All values in the table come from PBEsol calculations in Quantum ESPRESSO 7.5, and they cover the distance to the site's neighbours and density of states near the Fermi level of 6 point defects in crystals that contain indium.

| crystal | crystal structure | defect | mean distance to neighbours (Å) | DOS within 0.4 eV of the Fermi level (states/eV per atom) |
|---|---|---|---|---|
| InAuO2 | R-3m | 12.5% N | 2.1115 | 0.351 |
| In2TeC | R3m | 25% Zn | 2.2015 | 0.261 |
| TaInS2 | P-6m2 | O-doped, cell of 36 atoms | 2.0898 | 0.354 |
| KInSn | half-Heusler | Ge-doped, cell of 24 atoms | 3.1234 | 0.159 |
| In2Pd3PCl | R3m | S-doped, cell of 28 atoms | 2.3015 | 0.404 |
| La2InRu6Si3 | Pmm2 | Y-doped, cell of 24 atoms | 3.4211 | 0.843 |

The highest density of states near the Fermi level belongs to Y-doped La2InRu6Si3 (0.843 states/eV per atom), while Ge-doped KInSn has the lowest (0.159 states/eV per atom). I can't see any clear relation between the density of states near the Fermi level and the distance to the site's neighbours in this table.